Volume per atom and band gap for crystals that contain oxygen

The calculations covered 12 crystals that contain oxygen. They were done in VASP 6.6.1 with r2SCAN. The table records the volume per atom and band gap for each. These were calculated crystals. The calculations did not show that all can be made, and some exist only on paper.

```
crystal,structure,volume per atom (Å³),band gap (eV)
KScHf2O6,Amm2,13.6,3.9
SiGeO4,Pmn2_1,8.6,3.7
Hf2NbAlO8,I-4,10.4,3.4
La4HfTi3O14,R-3m,13.2,3.4
BaSrTiSnO6,Pmmm,13.1,3.2
BaSr3Ca2Mo2O12,P-4m2,14.3,2.4
Ti3SnO8,C2/m,10.9,2.1
Bi2O3,P-3m1,15.4,1.5
Zr5Sn3O,P6_3/mcm,19.8,0.0
Ba2NbBiO6,P4/mmm,15.8,0.0
SrLaNb2O6,I-42m,13.2,0.0
HfMoAs2O2,C2/m,16.4,0.0
```

The volume per atom was almost equal for BaSrTiSnO6 (13.1 Å³) and SrLaNb2O6 (13.2 Å³). The band gap was not: 3.2 eV and 0.0 eV. Volume per atom and band gap tended to move in opposite directions. A larger volume per atom usually came with a smaller band gap.

The tendency failed for KScHf2O6 and Ti3SnO8. KScHf2O6 had a larger volume per atom (13.6 Å³ against 10.9 Å³). But its band gap of 3.9 eV was larger than the 2.1 eV of Ti3SnO8. BaSr3Ca2Mo2O12 and SrLaNb2O6 also broke the trend. The volume per atom of BaSr3Ca2Mo2O12 was 14.3 Å³, and that of SrLaNb2O6 was 13.2 Å³. So BaSr3Ca2Mo2O12 had the larger volume per atom. Even so, its band gap of 2.4 eV was larger than the 0.0 eV of SrLaNb2O6.